### Table of maximum shift of a host atom and defect formation energy for silicon vacancies

This table reports calculated maximum shift of a host atom and defect formation energy for 11 silicon vacancies. The calculations were made with r2SCAN in the unnamed plane-wave code.

```
crystal,crystal structure,defect,max. shift of a host atom (Å),defect formation energy (eV)
CoNiSi4,P4/mmm,"Si vacancy, cell of 23 atoms",0.04,2.3
Co3NiSi4,R3,"Si vacancy (next to 6 Co, 1 Ni and 6 Si), cell of 31 atoms",0.12,1.3
SiGe3,P-4m2,"Si vacancy, cell of 31 atoms",0.16,3.2
Si3SnO8,C2/m,"Si vacancy (site 2 of 2), cell of 47 atoms",0.24,14.6
Si2GeN4,P1,"Si vacancy (site 8 of 8), cell of 27 atoms",0.25,11.7
TiMoSi2C4,P3m1,"Si vacancy (site 2 of 2), cell of 31 atoms",0.30,4.0
Si4Ge3SnC2,Cm,"Si vacancy (site 3 of 4), cell of 29 atoms",0.36,3.1
Si6GeSn3C2,P3,"Si vacancy (site 2 of 2), cell of 35 atoms",0.44,3.2
SiC,C2/m,"Si vacancy (4-fold site), cell of 47 atoms",0.46,2.4
SiS,–,"Si vacancy, sheet, cell of 47 atoms",0.97,1.9
Si2Ge3Sn,P3m1,"Si vacancy (site 2 of 4), cell of 47 atoms",2.10,2.6
```

No clear trend links the maximum shifts of a host atom in the table to the defect formation energies. I treat the defects as neutral and give their energies for exchange of atoms with the pure elements.